Calculated volume per atom and formation energy for crystals that contain germanium

With LDA in the unnamed code, the volume per atom and formation energy were calculated for 9 crystals that contain germanium. The results are listed in the table.

```json
[
  {"crystal": "Si2Ge2SnPb3 (Fmm2)", "volume per atom (Å³)": 28.7, "formation energy (eV/atom)": 0.2783},
  {"crystal": "GeSn (wurtzite)", "volume per atom (Å³)": 27.7, "formation energy (eV/atom)": 0.0458},
  {"crystal": "Ge2Pb2Te3Se2S (Cm)", "volume per atom (Å³)": 25.8, "formation energy (eV/atom)": -0.1556},
  {"crystal": "MgGeAs2 (I-42d)", "volume per atom (Å³)": 23.9, "formation energy (eV/atom)": -0.2431},
  {"crystal": "Mg2SiGeAs4 (I-4)", "volume per atom (Å³)": 23.3, "formation energy (eV/atom)": -0.2757},
  {"crystal": "Ge3TeS2 (I4/mmm)", "volume per atom (Å³)": 21.0, "formation energy (eV/atom)": -0.1846},
  {"crystal": "Pt2SiGe (Cm)", "volume per atom (Å³)": 15.3, "formation energy (eV/atom)": -0.6181},
  {"crystal": "Tl4GeSnF12 (P-3m1)", "volume per atom (Å³)": 15.0, "formation energy (eV/atom)": -2.3837},
  {"crystal": "Hf4Co7Ge6 (Im-3m)", "volume per atom (Å³)": 13.3, "formation energy (eV/atom)": -0.6970}
]
```

At the top of the range in volume per atom stands Si2Ge2SnPb3, with 28.7 Å³. At the bottom stands Hf4Co7Ge6, with 13.3 Å³. A tendency is seen between volume per atom and formation energy. Where the volume per atom is larger, the formation energy is mostly higher too. One exception is MgGeAs2 compared with Ge3TeS2: MgGeAs2 has the larger volume per atom of the two (23.9 Å³ against 21.0 Å³), yet its formation energy is lower (-0.2431 eV/atom against -0.1846 eV/atom).